# Calculated formation energy, density and volume per atom of crystals of space group R32

Calculations with PET-OMat-S in UPET 0.3.1 give the formation energy, density and volume per atom of the 10 crystals of space group R32 collected in the table. Unlike the other columns, the mean atomic mass was not calculated but taken from the formula.

| crystal | formation energy (eV/atom) | density (g/cm³) | mean atomic mass (u) | volume per atom (Å³) |
|---|---|---|---|---|
| Mg3S2 | -0.6629 | 2.150 | 27.4 | 21.17 |
| TaAl5 | -0.1652 | 5.326 | 52.6 | 16.41 |
| Ti3Al2Mo3 | -0.2727 | 6.365 | 60.7 | 15.83 |
| Nb3P2C | -0.5490 | 6.590 | 58.8 | 14.81 |
| Ni3SeS | -0.3050 | 6.690 | 57.4 | 14.25 |
| V2In3As3 | 0.2025 | 6.870 | 83.9 | 20.28 |
| Zr3Ta2Al | 0.0632 | 9.065 | 110.4 | 20.23 |
| Ag5Sn | -0.0226 | 9.707 | 109.7 | 18.76 |
| TaNb2N3 | -1.1692 | 10.229 | 68.1 | 11.06 |
| Au5Bi | 0.0290 | 16.613 | 199.0 | 19.89 |

On the whole, the mean atomic mass is higher where the density is higher, though the tendency is not without exceptions. Compare Ni3SeS with Ti3Al2Mo3. The density of Ni3SeS is 6.690 g/cm³, that of Ti3Al2Mo3 6.365 g/cm³, and yet the mean atomic mass of Ni3SeS (57.4 u) is lower than that of Ti3Al2Mo3 (60.7 u). The heavier atoms of Ti3Al2Mo3 would by themselves make it denser than Ni3SeS. They occupy more space, however, at 15.83 Å³ per atom against 14.25 Å³, and this is what makes Ti3Al2Mo3 the less dense crystal, because density is the mean atomic mass divided by the volume per atom. The highest density in the table belongs to Au5Bi, at 16.613 g/cm³, and the lowest to Mg3S2, at 2.150 g/cm³.